VASP was used to calculate the electron affinity and mean nearest-neighbour distance of 18 films with (001) faces with PBEsol, and the results were entered in the table.

```
crystal,crystal structure,film,electron affinity (eV),mean nearest-neighbour distance (Å)
BeO(001),P4_2/mnm,8.1 Å,1.59,1.58
ZrHfO4(001),P2/c,5.3 Å,2.16,2.05
Na3PS4(001),–,"14 Å, S at the surface",3.34,2.34
Sc2InN3(001),Immm,14.4 Å,3.42,2.17
Zn3AsP5(001),–,"14 Å, As at the surface",3.46,2.24
CdSb(001),Pbca,4.3 Å,3.52,2.73
CaMoO4(001),I4_1/a,5.7 Å,3.73,1.86
YInN2(001),I4_1/amd,11.6 Å,3.79,2.29
Zr2N2O(001),Pnma,12.6 Å,3.84,2.10
Na3PTeS3(001),–,"14 Å, Te at the surface",3.98,2.40
Na3SbS4(001),I-43m,14.2 Å,4.15,2.56
CdCl2(001),Pnnm,3.9 Å,4.40,2.51
TiO2(001),C2/m,12.5 Å,4.46,1.85
SiO2(001),rutile,6.7 Å,4.48,1.71
Li3Ag2F5(001),–,"10 Å, Ag at the surface",4.77,2.08
BiVO4(001),I4_1/a,11.6 Å,5.07,1.82
SnO2(001),Fd-3m,6.7 Å,5.17,2.07
NaIO4(001),I4_1/a,11.7 Å,6.21,1.90
```

The mean nearest-neighbour distance and the electron affinity showed no evident connection among these crystals. No crystal in the table exceeded NaIO4(001) in electron affinity, which came to 6.21 eV, and none fell below BeO(001), at 1.59 eV. ZrHfO4(001) and Li3Ag2F5(001) had nearly the same mean nearest-neighbour distance, 2.05 Å and 2.08 Å, but clearly different values of electron affinity, 2.16 eV and 4.77 eV.